Calculated elastic constant C13 and minimum optical phonon frequency, crystals that contain antimony

For 7 crystals that contain antimony, the elastic constant C13 and minimum optical phonon frequency were calculated with PET-OMat-S in UPET and collected in the table below.

```
crystal            C13 (GPa)  min. optical phonon at Γ (cm⁻¹)
Li2VSbO6 (P4/m)           62                             −452
Bi2SbS3 (P-3m1)           47                               27
In6Sb5N (P-4m2)           34                               25
AlGaSbP3 (P3m1)           25                               44
MgTiSb2S6 (R3)            21                               60
AlGaIn2Sb4 (P3m1)         21                               26
Na2Al2SiSb (P4mm)         17                               88
```

The minimum optical phonon frequency ranged from −452 cm⁻¹ for Li2VSbO6 to 88 cm⁻¹ for Na2Al2SiSb. Where the elastic constant C13 was higher, the minimum optical phonon frequency was mostly lower. An example that did not follow was AlGaSbP3 against AlGaIn2Sb4. The elastic constant C13 was 25 GPa for AlGaSbP3 and 21 GPa for AlGaIn2Sb4, yet the minimum optical phonon frequency of AlGaSbP3 (44 cm⁻¹) was higher than that of AlGaIn2Sb4 (26 cm⁻¹). Imaginary phonon frequencies were listed in the table as negative numbers. Where one appeared, the structure was not stable in the form given.